Using the unnamed code at the r2SCAN level, we calculated the lattice parameter a, electron–phonon coupling constant, phonon-limited resistivity at 300 K and c-axis product of resistivity and mean free path of 10 crystals of space group P-62m. The values are listed below.

| crystal | a (Å) | electron–phonon coupling λ | resistivity from phonons at 300 K (μΩ cm) | c-axis product of resistivity and mean free path (×10⁻¹⁶ Ω m²) |
|---|---|---|---|---|
| Rh5Mo | 4.7173 | 0.39 | 16.99 | 5.015 |
| AlCu5 | 4.4320 | 0.20 | 3.56 | 6.924 |
| ScHf5 | 5.5671 | 0.31 | 37.45 | 18.828 |
| AlRu5 | 4.6726 | 1.05 | 66.46 | 8.522 |
| Ta2NbN3 | 5.2094 | 0.13 | 12.77 | 37.244 |
| Pd5Mo | 4.8009 | 0.39 | 46.74 | 13.027 |
| AlAg5 | 4.9828 | 0.23 | 4.71 | 9.136 |
| ScTi5 | 5.2048 | 0.45 | 59.37 | 17.191 |
| NiRu2 | 4.5840 | 0.54 | 25.81 | 5.467 |
| PtRu2 | 4.7348 | 0.75 | 26.89 | 4.776 |

The c-axis product of resistivity and mean free path ranges from 4.776 ×10⁻¹⁶ Ω m² for PtRu2 to 37.244 ×10⁻¹⁶ Ω m² for Ta2NbN3. On the whole, the lattice parameter a is larger where the c-axis product of resistivity and mean free path is larger. Compare AlCu5 with PtRu2: AlCu5 has the larger c-axis product of resistivity and mean free path (6.924 ×10⁻¹⁶ Ω m² against 4.776 ×10⁻¹⁶ Ω m²) but the smaller lattice parameter a (4.4320 Å against 4.7348 Å).